# Young's modulus, static permittivity and bulk modulus for a set of crystals of space group P3m1

Here are 13 crystals of space group P3m1 with their Young's modulus, static permittivity and bulk modulus, all calculated with PBEsol in VASP 6.6.1.

```
crystal	Young's modulus (GPa)	static relative permittivity	bulk modulus (GPa)
Sc3Al2InN6	354	40.4	218.5
Si3GeC4	415	10.7	212.7
GeSiC2	396	10.8	203.9
ScGa2InO6	153	20.6	178.7
SiSnC2	285	12.0	169.1
MgBeO2	144	10.5	151.2
Mg3ZnSiGeO8	122	10.0	123.5
ScAgS2	57	18.4	80.0
AlInP2	95	11.8	75.6
MgCdS2	47	7.9	59.7
Mg3Te2Se	34	7.9	39.2
Ca2AsCl	29	9.9	36.2
CsKGeF6	22	7.0	14.7
```

Sc3Al2InN6 has the highest static permittivity in the table, 40.4, and CsKGeF6 the lowest, 7.0. I see a tendency for the static permittivity to be higher in crystals whose bulk modulus is higher. Against this tendency, Si3GeC4 has a higher bulk modulus than ScAgS2 (212.7 GPa against 80.0 GPa) and yet a lower static permittivity (10.7 against 18.4). Of the crystals in the table, 3 contain scandium. Their mean static permittivity is 26.5, against 9.8 for the others.